**Crystals that contain boron: heat capacity at 300 K, entropy at 298 K and elastic constant C33**

The heat capacity at 300 K, entropy at 298 K and elastic constant C33 given here for 7 crystals that contain boron were obtained by calculation, using PET-OMAD-S as implemented in UPET.

```
crystal            isobaric heat capacity at 300 K (J/(K·mol of atoms))  entropy at 298 K (J/(K·mol of atoms))  C33 (GPa)
MgTi3B8 (P6/mmm)                                                     15                                   9.78      380.5
GaBAs2 (R3m)                                                         21                                  25.41      204.0
LuYCo6B4 (P6/mmm)                                                    21                                  23.09      310.0
Hf3TiB8 (P6/mmm)                                                     16                                  13.82      363.1
Al2BSb3 (P3m1)                                                       22                                  30.18      131.5
YB2C2 (P4/mbm)                                                       14                                  12.10      228.3
Ga2BSbAs2 (I-4m2)                                                    22                                  30.38      125.2
```

The elastic constant C33 and the entropy at 298 K tend to run in opposite directions here: a higher elastic constant C33 usually comes with a lower entropy at 298 K. Compare LuYCo6B4 with YB2C2. Although LuYCo6B4 has the higher elastic constant C33 (310.0 GPa, against 228.3 GPa for YB2C2), its entropy at 298 K of 23.09 J/(K·mol of atoms) is higher than the 12.10 J/(K·mol of atoms) of YB2C2. The highest elastic constant C33 in the table belongs to MgTi3B8, at 380.5 GPa. The lowest belongs to Ga2BSbAs2, at 125.2 GPa.